**Films with (100) faces that contain tellurium: electron affinity, surface energy and band gap**

The table lists the electron affinity, surface energy and band gap of 13 films with (100) faces that contain tellurium. All values were calculated with r2SCAN in VASP 6.6.1.

```
crystal	crystal structure	film	electron affinity (eV)	surface energy (J/m²)	band gap (eV)
MgZn2Te3(100)	Imm2	8.7 Å	3.072	0.3	2.6
InTlTe2(100)	I4/mcm	12.6 Å	4.397	0.2	1.2
SnPbTeSe(100)	P4/nmm	8.8 Å	3.735	0.2	0.8
GaTlTe2(100)	I4/mcm	4.2 Å	4.321	0.2	1.1
ZnCd2Te3(100)	Imm2	8.9 Å	3.561	0.3	2.0
B2Te5(100)	I4/m	11.5 Å	4.488	0.2	0.8
Hg3Te2Se(100)	I-4m2	6.8 Å	4.362	0.2	0.8
Cd2TeSe(100)	Pmn2_1	4.4 Å	3.377	0.2	2.6
ZnHg2TeS2(100)	Imm2	4.3 Å	3.749	0.2	1.9
Ag2HgSiTe4(100)	I-42m	15.7 Å	4.818	0.4	0.8
ThSbTe(100)	P4/nmm	8.8 Å	3.858	0.7	0.6
BaTeS2(100)	P-42_1m	3.6 Å	3.256	0.4	1.3
Zn3TeSeS(100)	Imm2	4.0 Å	3.089	0.3	2.4
```

SnPbTeSe(100) and ZnHg2TeS2(100) are almost equal in electron affinity. They are far apart in band gap: 0.8 eV against 1.9 eV. Their values of electron affinity are 3.735 eV and 3.749 eV. Electron affinity and band gap tend to move in opposite directions. Where the electron affinity is larger, the band gap is usually smaller. InTlTe2(100) and SnPbTeSe(100) run against this trend. InTlTe2(100) has the larger electron affinity (4.397 eV against 3.735 eV). Yet its band gap is larger, at 1.2 eV against 0.8 eV. Averaged over the 4 crystals that contain zinc, the band gap is 2.2 eV. Averaged over the rest, it is 1.1 eV.